Calculated mean nearest-neighbour distance, elastic constant C44, density and elastic constant C12 of crystals with the antifluorite structure

For 11 crystals with the antifluorite structure, mean nearest-neighbour distance, elastic constant C44, density and elastic constant C12 were calculated with LDA using VASP. The results are given below. Known tendency of LDA: slightly small volumes, hence slightly high densities.

| crystal | mean nearest-neighbour distance (Å) | C44 (GPa) | density (g/cm³) | C12 (GPa) |
|---|---|---|---|---|
| Cu2Se | 2.4529 | 4.56 | 7.53 | 109 |
| Ga2Au | 2.6103 | 28.05 | 10.20 | 89 |
| Zn2C | 2.2009 | 72.12 | 7.22 | 78 |
| Cd2Ge | 2.7775 | 12.21 | 7.49 | 58 |
| Mg2Sn | 2.8872 | 33.56 | 3.75 | 30 |
| Li2O | 1.9500 | 66.55 | 2.17 | 28 |
| Mg2Ge | 2.7300 | 46.04 | 3.21 | 25 |
| Be2C | 1.8529 | 222.18 | 2.55 | 23 |
| Li2Te | 2.7590 | 22.82 | 3.63 | 19 |
| Cs2Te | 3.7399 | 3.67 | 4.06 | 10 |
| Mg2C | 2.3239 | 62.87 | 2.60 | 4 |

Crystals with a higher density tend to have a higher elastic constant C12 as well. The tendency does not hold for Cs2Te compared with Li2O. With density values of 4.06 g/cm³ and 2.17 g/cm³, their elastic constants C12 are 10 GPa and 28 GPa, so the elastic constant C12 of Cs2Te is lower. Of the crystals listed, 3 contain magnesium. Their mean elastic constant C12 is 20 GPa, against 52 GPa for the others.